### Density of states near the Fermi level, outward shift of the neighbours, defect formation energy and maximum shift of a host atom for a set of point defects in crystals that contain tellurium

The table below lists the density of states near the Fermi level, outward shift of the neighbours, defect formation energy and maximum shift of a host atom of 9 point defects in crystals that contain tellurium. All values were calculated with r2SCAN+rVV10 in the unnamed code.

| crystal | crystal structure | defect | DOS within 0.4 eV of the Fermi level (states/eV per atom) | mean outward shift of neighbours (Å) | defect formation energy (eV) | max. shift of a host atom (Å) |
|---|---|---|---|---|---|---|
| FeTe | P4/nmm | Fe-on-Te antisite, cell of 32 atoms | 0.675 | 0.1 | 2.4 | 0.253 |
| W2Mo2Te7Se | Pm | Te vacancy (site 5 of 7), cell of 23 atoms | 0.336 | 0.0 | 2.9 | 0.122 |
| GaGe3BiTe6 | R3m | Ge vacancy (site 2 of 3), cell of 32 atoms | 0.317 | 0.0 | 0.8 | 0.238 |
| TaW3Te4Se4 | P3m1 | Te-on-Se antisite (site 1 of 4), cell of 36 atoms | 0.212 | 0.1 | 0.6 | 0.108 |
| ReMo3Te8 | Pmm2 | Mo-on-Te antisite (site 4 of 4), cell of 24 atoms | 0.415 | -0.2 | 4.4 | 0.204 |
| ZrMoTe4 | P2_1/m | Te vacancy (site 1 of 4), cell of 23 atoms | 0.445 | 0.1 | 3.3 | 0.263 |
| ReMo3TeS7 | P3m1 | Re-on-Mo antisite (site 1 of 3), cell of 36 atoms | 0.360 | 0.0 | 1.9 | 0.023 |
| Sn2TeSeS2 | P3m1 | Se-on-S antisite (site 1 of 4), cell of 36 atoms | 0.185 | 0.0 | 0.2 | 0.045 |
| V2Mo2Te7Se | P3m1 | Te vacancy (site 6 of 7), cell of 35 atoms | 0.248 | 0.5 | 0.4 | 1.696 |

The density of states near the Fermi level ranges from 0.185 states/eV per atom for the Se-on-S antisite in Sn2TeSeS2 to 0.675 states/eV per atom for the Fe-on-Te antisite in FeTe. A higher density of states near the Fermi level usually goes together with a higher defect formation energy in this table. The tendency does not hold for the Fe-on-Te antisite in FeTe and the Mo-on-Te antisite in ReMo3Te8: the Fe-on-Te antisite in FeTe has the higher density of states near the Fermi level, 0.675 states/eV per atom against 0.415 states/eV per atom, but a lower defect formation energy, 2.4 eV against 4.4 eV. The mean density of states near the Fermi level is 0.245 states/eV per atom for the 4 crystals that contain selenium. It is 0.442 states/eV per atom for all other crystals in the table.

All defects are taken as neutral. The energies are given for atoms exchanged with the pure elements.